The estimated Vickers hardness and longitudinal speed of sound of 11 crystals that contain aluminium were determined by PET-OMat-S calculations in UPET and are presented below.

| crystal | structure | estimated Vickers hardness (GPa) | longitudinal speed of sound (km/s) |
|---|---|---|---|
| AlGa2B3N6 | P31m | 19 | 9.4 |
| GaAlN2 | P-4m2 | 17 | 8.5 |
| Al3AsP2 | P-4m2 | 7 | 7.0 |
| AlGa3P3N | Pmm2 | 9 | 6.5 |
| Al2InAsP2 | P3m1 | 6 | 5.7 |
| AlGa2In2P5 | Cm | 6 | 5.5 |
| AlGaIn4P6 | Pm | 5 | 5.1 |
| Al4GaSb2As3 | R3m | 5 | 4.9 |
| Al2Ga2Sb2AsP | Pm | 5 | 4.8 |
| Al3Ga3Sb4As2 | Cm | 5 | 4.4 |
| AlInBSb3 | Cc | 4 | 4.2 |

With some exceptions, the crystals with a higher longitudinal speed of sound also show a higher estimated Vickers hardness. This tendency is not without exceptions. Although Al3AsP2 has the higher longitudinal speed of sound (7.0 km/s against 6.5 km/s for AlGa3P3N), its estimated Vickers hardness of 7 GPa is lower than that of AlGa3P3N, 9 GPa. Crystals that contain nitrogen, 3 in number, show a mean estimated Vickers hardness of 15 GPa, whereas the others show a mean of 5 GPa.